Calculated mean nearest-neighbour distance and density for elemental crystals

Using VASP with SG4, we obtained the mean nearest-neighbour distance and density of 6 elemental crystals, listed in the table below.

```
crystal  structure  mean nearest-neighbour distance (Å)  density (g/cm³)
Os             hcp                                2.668           22.756
Pt            Cmcm                                2.717           21.488
Re             hcp                                2.732           21.242
W              bcc                                2.735           19.387
Pd             fcc                                2.739           12.162
Ag             fcc                                2.867           10.748
```

Sorted by density, the crystals stand in exactly the reverse order of that by mean nearest-neighbour distance, without exception. No crystal in the table exceeds the mean nearest-neighbour distance of Ag, and none falls below that of Os.